Crystals that contain nitrogen and their calculated densities

The densities of the 8 crystals that contain nitrogen in the following table are calculated values, obtained with BLYP+D4 as implemented in the unnamed code. The mean atomic mass is fixed by the formula of each crystal and is therefore not a calculated quantity.

```
crystal            mean atomic mass (u)  density (g/cm³)
BN (P6_3/mmc)                     12.41             2.39
GaN (WC type)                     41.87             6.93
TaN (rock salt)                   97.48            14.96
LuN (rock salt)                   94.49            11.74
TaN (WC type)                     97.48            14.74
GaN (zinc blende)                 41.87             6.09
HfN (rock salt)                   96.25            13.61
BN (wurtzite)                     12.41             3.49
```

In general, a higher density goes along with a higher mean atomic mass in this set. The density of a crystal equals its mean atomic mass divided by its volume per atom. When the mass is given in u and the volume in Å³, the result times 1.6605 is the density in g/cm³. Among the entries, TaN (rock salt) has the highest density at 14.96 g/cm³, while BN (P6_3/mmc) has the lowest, at 2.39 g/cm³.